Computed work function, mean nearest-neighbour distance and maximum atomic spin moment of sheets that contain sulfur

Here are work function, mean nearest-neighbour distance and maximum atomic spin moment for 7 sheets that contain sulfur. The calculations used PBE and were carried out in GPAW.

| crystal | work function (eV) | mean nearest-neighbour distance (Å) | max. spin moment of an atom (μB) |
|---|---|---|---|
| ZrTaMoS6 | 5.521 | 2.48 | 1.186 |
| TaVSe2S2 | 5.123 | 2.46 | 1.173 |
| ZrTiVS6 | 5.915 | 2.42 | 0.954 |
| VSbS4 | 5.717 | 2.42 | 0.435 |
| HfVS4 | 5.909 | 2.42 | 1.031 |
| VPt2S6 | 5.745 | 2.40 | 1.030 |
| FeNi3S4 | 4.920 | 2.21 | 1.812 |

A larger maximum atomic spin moment tends to go with a smaller work function. Compare HfVS4 with VSbS4. The maximum atomic spin moment of HfVS4, 1.031 μB, is larger than the 0.435 μB of VSbS4. The work function of HfVS4, 5.909 eV, is larger than the 5.717 eV of VSbS4. This goes against the tendency. The maximum atomic spin moment ranges from 0.435 μB for VSbS4 to 1.812 μB for FeNi3S4.